### Minimum direct gaps for a set of crystals that contain strontium

For 7 crystals that contain strontium, the table gives the minimum direct gaps. These are calculated values, obtained with LDA in Quantum ESPRESSO 7.5. The crystal structures were relaxed beforehand with PBEsol, a different method from the one used for the values here. Keep in mind that the mean atomic mass is simply worked out from the formula and is not an output of the calculations.

```
crystal     structure  mean atomic mass (u)  minimum direct gap (eV)
SrCdF4         P4/mmm                    46                      4.0
SrCN2            R-3m                    32                      3.9
SrZrO3         I4/mcm                    45                      3.7
Ba3SrNb2O9      P-3m1                    55                      3.0
Sr2MgMoO6        I4/m                    39                      2.2
K2SrNb2O7      I4/mmm                    39                      1.9
Sr2NbGaO6      P4/mmm                    43                      1.5
```

The minimum direct gap spans a range from 1.5 eV for Sr2NbGaO6 up to 4.0 eV for SrCdF4, which mark the smallest and largest values in the set. Within this table, the minimum direct gap and the mean atomic mass look unrelated. Averaged over the 3 crystals that contain niobium, the minimum direct gap is 2.1 eV, compared with 3.5 eV for the rest.